Calculations with PBEsol in VASP 6.6.1 were carried out for 11 crystals of space group F-43m that contain oxygen. The table lists the resulting lattice parameter a and band gap.

```json
[
  {"crystal": "ZrSiO4", "a (Å)": 8.25, "band gap (eV)": 5.018},
  {"crystal": "SrCaHfGeO6", "a (Å)": 7.83, "band gap (eV)": 4.536},
  {"crystal": "SrCaHfSnO6", "a (Å)": 8.12, "band gap (eV)": 3.820},
  {"crystal": "CaZrHfPbO6", "a (Å)": 8.21, "band gap (eV)": 3.040},
  {"crystal": "CaTiSnPbO6", "a (Å)": 7.94, "band gap (eV)": 3.002},
  {"crystal": "SrCaHfPbO6", "a (Å)": 8.28, "band gap (eV)": 2.644},
  {"crystal": "CaSeO4", "a (Å)": 7.39, "band gap (eV)": 2.623},
  {"crystal": "SrZrTiSnO6", "a (Å)": 8.02, "band gap (eV)": 2.252},
  {"crystal": "SrMgHfTiO6", "a (Å)": 7.91, "band gap (eV)": 1.597},
  {"crystal": "KLaSnBiO6", "a (Å)": 8.36, "band gap (eV)": 0.000},
  {"crystal": "WSiO4", "a (Å)": 8.11, "band gap (eV)": 0.000}
]
```

The upper end of the lattice parameter a range was 8.36 Å, for KLaSnBiO6. The lower end was 7.39 Å, for CaSeO4. Sorting the entries by band gap did not bring any order into the lattice parameter a. For SrCaHfGeO6 7.83 Å, SrCaHfSnO6 8.12 Å, SrCaHfPbO6 8.28 Å, with one element moving down its group, each step gave a higher lattice parameter a. Band gaps calculated with PBEsol were usually smaller than measured ones.